Calculated transverse speed of sound, mean nearest-neighbour distance and bulk modulus for 9 crystals that contain magnesium are tabulated here. Method: SG4, program: VASP.

| crystal | transverse speed of sound (km/s) | mean nearest-neighbour distance (Å) | bulk modulus (GPa) |
|---|---|---|---|
| Mg2C (antifluorite) | 5.8 | 2.35 | 96.2 |
| Ca2MgO3 (P-3m1) | 4.8 | 2.28 | 123.8 |
| MgGa2O4 (spinel) | 3.9 | 1.98 | 175.9 |
| Mg2AlGa3O8 (R-3m) | 4.1 | 1.95 | 179.6 |
| MgAlGaO4 (Imma) | 4.5 | 1.94 | 184.2 |
| Mg2Al3GaO8 (R-3m) | 4.8 | 1.93 | 188.3 |
| MgAl2O4 (spinel) | 5.2 | 1.92 | 192.3 |
| MgGeN2 (I-42d) | 4.2 | 1.92 | 158.3 |
| MgBe7C4 (P-43m) | 7.7 | 1.91 | 184.6 |

Where the mean nearest-neighbour distance is larger, the bulk modulus is lower in most cases. The comparison between MgAlGaO4 and MgGeN2 breaks the pattern. The mean nearest-neighbour distance is 1.94 Å for MgAlGaO4 and 1.92 Å for MgGeN2, but the bulk modulus of MgAlGaO4, 184.2 GPa, is higher than the 158.3 GPa found for MgGeN2. Mg2C has the largest mean nearest-neighbour distance (2.35 Å), MgBe7C4 the smallest (1.91 Å).